All values in the table below are results of calculations with PET-OMAD-S in UPET 0.3.1. They give the formation energy, mean nearest-neighbour distance and density of 10 crystals of space group R-3m that contain lead.

```
crystal  formation energy (eV/atom)  mean nearest-neighbour distance (Å)  density (g/cm³)
BaPb3                        -0.405                               3.3670              9.6
KPb3                         -0.124                               3.3429              8.5
GaPb                          0.117                               3.1892              9.2
CdPbTe2                      -0.319                               3.0620              8.0
Pb4TeS3                      -0.493                               2.9925              7.9
ZnPbTe2                      -0.251                               2.9476              8.0
CaPbS2                       -1.363                               2.8621              5.3
ZnPbSe2                      -0.455                               2.7645              7.8
ZnPbS2                       -0.518                               2.6495              6.9
PbC                           0.992                               1.8918              8.8
```

The formation energy and the density tend to rise together across the table. Of KPb3 and BaPb3, it is KPb3 that has the higher formation energy (-0.124 eV/atom, against -0.405 eV/atom for BaPb3). Its density, however, is lower: 8.5 g/cm³ against 9.6 g/cm³.

The 3 crystals that contain sulfur have a mean density of 6.7 g/cm³. For the remaining crystals the mean is 8.6 g/cm³. The highest density in the table belongs to BaPb3, with 9.6 g/cm³, and the lowest to CaPbS2, with 5.3 g/cm³.